The electronic permittivity, elastic constant C11 and minimum optical phonon frequency of crystals of space group P-3m1

The table lists the electronic permittivity, elastic constant C11 and minimum optical phonon frequency of 16 crystals of space group P-3m1, all calculated with PBEsol in VASP.

```
crystal     electronic relative permittivity  C11 (GPa)  min. optical phonon at Γ (cm⁻¹)
Y2InN3                                  9.16        328                            96.33
Li2ZrN2                                 7.72        367                           213.26
RbAu3Se2                                7.46         31                            36.10
Ba2SnS3                                 7.10         82                            19.03
La2SeO2                                 5.76        160                           104.58
SrCa2Se3                                5.71         90                            86.29
Y2SeO2                                  5.66        199                           138.89
Sr2CaSe3                                5.57         85                            80.28
Sc2O3                                   5.20        298                           186.89
SrCa2S3                                 5.11        107                           105.76
Ba3HfSn2O9                              4.62        290                            94.27
AlGa2InO6                               4.13        297                            97.11
Mg4ZnCdO6                               3.96        290                            73.11
KTlCl2                                  3.26         26                            40.34
Cs2NaBr3                                2.80         19                            38.84
Lu2YF9                                  2.41        175                            34.56
```

Cs2NaBr3 has the lowest elastic constant C11 of the set and Li2ZrN2 the highest, with 19 GPa and 367 GPa. A higher minimum optical phonon frequency usually goes with a higher elastic constant C11, although the trend is not strict. One exception involves SrCa2S3 and Mg4ZnCdO6. Although SrCa2S3 has the higher minimum optical phonon frequency, with 105.76 cm⁻¹ against 73.11 cm⁻¹, its elastic constant C11 of 107 GPa is lower than that of Mg4ZnCdO6, 290 GPa. A further exception involves Y2SeO2 and Y2InN3. The minimum optical phonon frequency of Y2SeO2 is higher than that of Y2InN3 (138.89 cm⁻¹ versus 96.33 cm⁻¹), but the elastic constant C11 of Y2SeO2, at 199 GPa, is lower than the 328 GPa of Y2InN3. The 6 crystals that contain oxygen have a mean elastic constant C11 of 256 GPa, the others one of 131 GPa.